The table below gives the maximum atomic spin moment and Fermi velocity of 12 crystals of two elements. All values were calculated with AM05 in Quantum ESPRESSO. The calculations used structures that had first been relaxed with PBEsol.

```json
[
  {"crystal": "FeCo (CsCl type)", "max. spin moment of an atom (μB)": 2.746, "mean Fermi velocity (×10⁵ m/s)": 3.99},
  {"crystal": "FeCo (Cmmm)", "max. spin moment of an atom (μB)": 2.584, "mean Fermi velocity (×10⁵ m/s)": 3.55},
  {"crystal": "CoCu3 (Cmmm)", "max. spin moment of an atom (μB)": 1.451, "mean Fermi velocity (×10⁵ m/s)": 3.39},
  {"crystal": "CoCu (P4/nmm)", "max. spin moment of an atom (μB)": 1.540, "mean Fermi velocity (×10⁵ m/s)": 3.10},
  {"crystal": "CoCu (WC type)", "max. spin moment of an atom (μB)": 1.626, "mean Fermi velocity (×10⁵ m/s)": 3.08},
  {"crystal": "FePt3 (Cu3Au type)", "max. spin moment of an atom (μB)": 3.185, "mean Fermi velocity (×10⁵ m/s)": 2.95},
  {"crystal": "NiPd (R-3m)", "max. spin moment of an atom (μB)": 0.836, "mean Fermi velocity (×10⁵ m/s)": 2.92},
  {"crystal": "FeCo (R-3m)", "max. spin moment of an atom (μB)": 2.409, "mean Fermi velocity (×10⁵ m/s)": 2.87},
  {"crystal": "FeNi3 (Cu3Au type)", "max. spin moment of an atom (μB)": 2.804, "mean Fermi velocity (×10⁵ m/s)": 2.84},
  {"crystal": "FePd3 (Cu3Au type)", "max. spin moment of an atom (μB)": 3.261, "mean Fermi velocity (×10⁵ m/s)": 2.75},
  {"crystal": "FeCo3 (Cu3Au type)", "max. spin moment of an atom (μB)": 2.440, "mean Fermi velocity (×10⁵ m/s)": 2.61},
  {"crystal": "MnFe3 (P2/m)", "max. spin moment of an atom (μB)": 2.175, "mean Fermi velocity (×10⁵ m/s)": 2.51}
]
```

We see no clear connection between the maximum atomic spin moment and the Fermi velocity of these crystals. Of the crystals in the table, FeCo (CsCl type) has the highest Fermi velocity (3.99 ×10⁵ m/s) and MnFe3 the lowest (2.51 ×10⁵ m/s).